**The minimum direct gaps of crystals that contain selenium from calculation**

The table lists the calculated minimum direct gaps of 15 crystals that contain selenium, obtained with optB88-vdW in VASP 6.6.1. Before the calculations, each structure was relaxed with r2SCAN+D3(BJ). Mean atomic masses are obtained from the formulas alone and are not results of the calculations.

| crystal | minimum direct gap (eV) | mean atomic mass (u) |
|---|---|---|
| Al2Ga6TeSe7 (P3m1) | 0.57 | 72 |
| HfPtSe4 (P2/m) | 0.57 | 115 |
| Ga3InSe4 (P3m1) | 0.58 | 80 |
| Mo2Se3S (P-6m2) | 0.63 | 77 |
| H3Se2C4NO (P-1) | 0.70 | 22 |
| W2Se3S (P-6m2) | 0.70 | 106 |
| H2Se6C7 (P-1) | 0.95 | 37 |
| Mo4Te3Se5 (Pm) | 0.96 | 97 |
| Zr2Hf3Se7S3 (P3m1) | 0.97 | 91 |
| ZrSe2 (R-3m) | 1.03 | 83 |
| Mo2Se3S (Pmn2_1) | 1.25 | 77 |
| W2Se3S (C2/m) | 1.39 | 106 |
| W2Se3S (Cm) | 1.45 | 106 |
| SeC2S2N2 (Pnma) | 2.30 | 28 |
| La2SeCl2F2 (R-3m) | 2.61 | 67 |

H2Se6C7 and Mo4Te3Se5 have nearly the same minimum direct gap (0.95 eV and 0.96 eV) but clearly different values of mean atomic mass (37 u and 97 u). In this set, the mean atomic mass does not follow the minimum direct gap in any clear way.